This table collects LDA results for the band gap, formation energy and density of 11 crystals that contain aluminium. I performed the calculations with CP2K. Note on the mass column: these values follow from the formulas and were not computed.

| crystal | band gap (eV) | mean atomic mass (u) | formation energy (eV/atom) | density (g/cm³) |
|---|---|---|---|---|
| AlBSbAs (P3m1) | 0.00 | 58.62 | 0.34 | 4.851 |
| AlB2As3 (P-6m2) | 0.00 | 45.56 | 0.28 | 4.396 |
| AlGa2InSb4 (Pm) | 0.30 | 96.04 | −0.14 | 5.441 |
| Al2In2BiAs3 (Amm2) | 0.00 | 89.67 | −0.21 | 5.549 |
| Al4SbAs3 (Pmm2) | 0.92 | 56.81 | −0.40 | 3.974 |
| Al6As5P (Cm) | 1.47 | 47.29 | −0.52 | 3.583 |
| Al2InN3 (I4/mmm) | 1.97 | 35.13 | −0.88 | 5.963 |
| Al3GaIn2N6 (P31m) | 1.65 | 38.70 | −1.02 | 5.369 |
| Sc2AlN3 (P-3m1) | 0.20 | 26.49 | −2.10 | 4.420 |
| MgAlGaO4 (R3m) | 2.97 | 26.43 | −2.62 | 4.313 |
| ScAl2GaO6 (R3) | 4.56 | 26.46 | −3.18 | 4.710 |

The formation energy ranges from −3.18 eV/atom for ScAl2GaO6 to 0.34 eV/atom for AlBSbAs. In general, the mean atomic mass is higher where the formation energy is higher, although the trend is not strict. Compare AlBSbAs and AlGa2InSb4. The formation energy of AlBSbAs is higher (0.34 eV/atom against −0.14 eV/atom), but its mean atomic mass is lower (58.62 u against 96.04 u), contrary to the tendency. I find a mean formation energy of −0.10 eV/atom for the 5 crystals that contain arsenic, and of −1.66 eV/atom for all others.